**Calculated electron affinity, minimum direct gap and ionisation energy of films that contain antimony**

Using PBE+D3 in SIESTA 5.4.2, we calculate the electron affinity, minimum direct gap and ionisation energy for each of 6 films that contain antimony. The table shows the values. We relax the crystal structures with PBE before these calculations.

| crystal | crystal structure | film | electron affinity (eV) | minimum direct gap (eV) | ionisation energy (eV) |
|---|---|---|---|---|---|
| Na6BiSb(11-20) | P-6m2 | 10.9 Å | 2.63 | 0.37 | 2.994 |
| Al4BiSbAs2(11-20) | R3m | 4.3 Å | 3.36 | 1.82 | 5.049 |
| Al2In3SbAs4(11-20) | R3m | 4.3 Å | 3.47 | 1.75 | 5.177 |
| AlGa3Sb2As2(11-20) | P3m1 | 4.2 Å | 3.52 | 1.64 | 5.162 |
| Al2Ga2InSb5(11-20) | R3m | 4.5 Å | 3.55 | 1.46 | 4.806 |
| InBSbP(11-20) | P3m1 | 7.9 Å | 3.75 | 1.08 | 4.608 |

Of all entries, Al2In3SbAs4(11-20) shows the highest ionisation energy (5.177 eV) and Na6BiSb(11-20) the lowest ionisation energy (2.994 eV). The minimum direct gap tends to rise with the ionisation energy: where the ionisation energy is higher, the minimum direct gap is mostly larger too. Al2In3SbAs4(11-20) and Al4BiSbAs2(11-20) go against this tendency: Al2In3SbAs4(11-20) has the higher ionisation energy (5.177 eV against 5.049 eV), yet its minimum direct gap is smaller, 1.75 eV against 1.82 eV.